# Table of change in volume per atom, distance to the site's neighbours and maximum gap near the Fermi level for point defects in crystals that contain tellurium

Calculations with PBEsol in VASP gave change in volume per atom, distance to the site's neighbours and maximum gap near the Fermi level for 10 point defects in crystals that contain tellurium. The table collects the results.

| crystal | crystal structure | defect | change in volume (%) | mean distance to neighbours (Å) | max. gap near the Fermi level (eV) |
|---|---|---|---|---|---|
| Zn2TeSe | P-4m2 | P-doped, cell of 32 atoms | -2.48 | 2.2959 | 0.98 |
| MgTe | wurtzite | 12.5% Be | -4.84 | 2.5004 | 2.26 |
| GeSnTeSe | R3m | S-doped, cell of 28 atoms | -1.66 | 2.5179 | 0.30 |
| ZnCd2Te3 | I-4m2 | Cu-doped, cell of 30 atoms | -1.08 | 2.5714 | 0.72 |
| MgCdTe2 | P3m1 | As-doped, cell of 36 atoms | -1.28 | 2.5931 | 1.18 |
| Mg3Te2Se | I-4m2 | 16.7% Mn | -1.70 | 2.6072 | 1.51 |
| ZnCd3Te3Se | R3m | Sb-doped, cell of 32 atoms | -0.29 | 2.6444 | 0.35 |
| Mg4Te3Se | P-4m2 | Cl-doped, cell of 32 atoms | 0.54 | 2.6702 | 1.88 |
| ZnCdTeSe | Pmm2 | 12.5% Bi | 1.58 | 2.7313 | 0.31 |
| Mg4TeSe3 | Cm | 8.33% Sb, −1.5% biaxial strain in the (001) plane | 0.33 | 2.7524 | 1.16 |

Of the crystals in the table, ZnCdTeSe with 12.5% Bi has the largest change in volume per atom, at 1.58 %. The smallest change in volume per atom belongs to MgTe with 12.5% Be, at -4.84 %. Crystals with a larger change in volume per atom mostly have a larger distance to the site's neighbours as well. The rule has exceptions. One exception is Cu-doped ZnCd2Te3. Its change in volume per atom of -1.08 % exceeds the -1.70 % of Mg3Te2Se with 16.7% Mn. Its distance to the site's neighbours, 2.5714 Å, is nevertheless smaller than the 2.6072 Å of Mg3Te2Se with 16.7% Mn. The mean change in volume per atom is -0.53 % for crystals that contain selenium. There are 7 of them. The remaining crystals average -2.40 %.